**A survey of carbon vacancies: computed outward shift of the neighbours, density of states near the Fermi level and maximum shift of a host atom**

Calculations with VASP 6.6.1 at the r2SCAN level supply the outward shift of the neighbours, density of states near the Fermi level and maximum shift of a host atom of the 9 carbon vacancies assembled in the table.

```
crystal    crystal structure                                               defect  mean outward shift of neighbours (Å)  DOS within 0.4 eV of the Fermi level (states/eV per atom)  max. shift of a host atom (Å)
Ti8C5                   R-3m            C vacancy (site 2 of 3), cell of 25 atoms                                 0.057                                                       0.48                            0.1
Si4GeSnC4               P3m1            C vacancy (site 1 of 4), cell of 29 atoms                                −0.259                                                       0.14                            1.4
TaNbC2                 P-6m2  C vacancy (next to 2 Nb and 3 Ta), cell of 31 atoms                                −0.009                                                       0.38                            0.1
WSiC2                   P3m1            C vacancy (next to 4 W), cell of 31 atoms                                −0.285                                                       0.27                            0.3
Ti2C                   Fd-3m                          C vacancy, cell of 23 atoms                                 0.016                                                       0.68                            0.0
Zr3TiC4                Pm-3m           C vacancy (next to 6 Zr), cell of 31 atoms                                 0.065                                                       0.18                            0.1
TaSiC2                  P3m1  C vacancy (next to 3 Si and 1 Ta), cell of 35 atoms                                −0.156                                                       0.38                            0.5
Hf4TaC5                 I4/m  C vacancy (next to 4 Hf and 2 Ta), cell of 29 atoms                                 0.101                                                       0.17                            0.2
Ge5C                    P3m1                          C vacancy, cell of 23 atoms                                −0.207                                                       0.16                            1.2
```

The density of states near the Fermi level spans the range from 0.14 states/eV per atom for the C vacancy in Si4GeSnC4 to 0.68 states/eV per atom for the C vacancy in Ti2C. The data suggest that the maximum shift of a host atom is generally smaller in crystals whose density of states near the Fermi level is higher.

One departure from the trend concerns the C vacancy in TaSiC2 and the C vacancy in Zr3TiC4. Although the density of states near the Fermi level of the C vacancy in TaSiC2 is higher, at 0.38 states/eV per atom compared with 0.18 states/eV per atom, its maximum shift of a host atom is larger, 0.5 Å against 0.1 Å. The 3 crystals that contain titanium have a mean density of states near the Fermi level of 0.45 states/eV per atom, compared with 0.25 states/eV per atom for the remainder.